Calculated minimum direct gap and formation energy for crystals of space group R-3m that contain oxygen

We calculated the minimum direct gap and formation energy of 11 crystals of space group R-3m that contain oxygen with LDA, using GPAW 26.7.0, and the results are collected in the table. The column for mean atomic mass is determined by the formula alone, not by the calculations.

```
crystal	mean atomic mass (u)	minimum direct gap (eV)	formation energy (eV/atom)
KInO2	46	0.770	-1.573
NiO2	30	1.151	-0.969
K2TaNbO6	45	1.765	-2.987
Ba2SO	81	1.818	-2.424
SrCdO2	58	2.333	-2.156
KLaO2	53	3.598	-2.916
SrMgO2	36	3.765	-2.866
KScO2	29	4.034	-3.136
KYO2	40	4.128	-3.122
LiGaO2	27	4.235	-2.279
LuOF	70	5.152	-4.117
```

No crystal in the table exceeds LuOF in minimum direct gap, which reaches 5.152 eV there, and none falls below KInO2, at 0.770 eV. There is an inverse tendency here: a larger minimum direct gap usually comes with a lower formation energy. One exception is LiGaO2 compared with K2TaNbO6. Although the minimum direct gap of LiGaO2 is larger, at 4.235 eV against 1.765 eV, its formation energy of -2.279 eV/atom is higher than the -2.987 eV/atom of K2TaNbO6.